This table lists the density of states near the Fermi level and Fermi velocity of 6 crystals that contain nickel. We calculate all values with PBE in CP2K. The calculations start from structures already relaxed with LDA.

```
crystal  structure  DOS within 0.2 eV of the Fermi level (states/eV per atom)  mean Fermi velocity (×10⁵ m/s)
NiSi2     fluorite                                                        0.3                             6.6
NiPtSi2       P4mm                                                        0.2                             5.8
MnZn2Ni     P4/mmm                                                        0.6                             4.3
FeNiB2        Amm2                                                        0.4                             3.4
FeCoNi2         Cm                                                        0.8                             3.1
MnNi2Cu       Cmmm                                                        0.9                             3.0
```

At 0.9 states/eV per atom, the density of states near the Fermi level of MnNi2Cu is the highest in the table. NiPtSi2 sits at the other end with 0.2 states/eV per atom. As a rule, though not without exceptions, the density of states near the Fermi level is lower where the Fermi velocity is higher. NiSi2 breaks the pattern relative to NiPtSi2. Its Fermi velocity is higher (6.6 ×10⁵ m/s against 5.8 ×10⁵ m/s), while its density of states near the Fermi level is higher (0.3 states/eV per atom against 0.2 states/eV per atom).